## Crystals of four elements and their densities of states near the Fermi level

In this section I turn to 15 crystals of four elements. Their densities of states near the Fermi level, as listed below, come from calculations with PBEsol that I carried out in SIESTA 5.4.2. The geometries come from an earlier relaxation with PBE. The mean atomic mass is derived from the formula of each crystal and not from the calculations.

```
crystal              DOS within 0.2 eV of the Fermi level (states/eV per atom)  mean atomic mass (u)
Sr2NbBiO6 (P4/mmm)                                                        0.12                  57.3
BaCaHg2O4 (P4/mmm)                                                        0.13                  80.3
Pd4Pt2Si2Ge (Amm2)                                                        0.21                 105.0
NiPtSiGe (Pm)                                                             0.36                  88.6
ZrTaNbSe6 (P3m1)                                                          0.39                  93.2
HfTi3NbN5 (R3m)                                                           0.40                  48.5
TaNb3CN3 (R3m)                                                            0.42                  64.2
Ti4Al2CN (P-3m1)                                                          0.45                  33.9
LaRe2SiC (Cmcm)                                                           0.49                 110.3
AlIn3Sb3As (Pmmm)                                                         0.51                 101.5
TiTaRu2Si4 (P2/m)                                                         0.52                  67.9
Al2Tl2CoAu (R-3m)                                                         0.56                 119.8
ZnCdCu2O4 (Cm)                                                            0.77                  46.1
TiNbAl2Ni4 (P4/mmm)                                                       0.86                  53.7
Hf4W2BN (P-3m1)                                                           1.01                 138.3
```

I have looked for a pattern linking mean atomic mass and density of states near the Fermi level in these data and found none that is clear. No crystal in the table exceeds Hf4W2BN in density of states near the Fermi level (1.01 states/eV per atom), and none falls below Sr2NbBiO6 (0.12 states/eV per atom).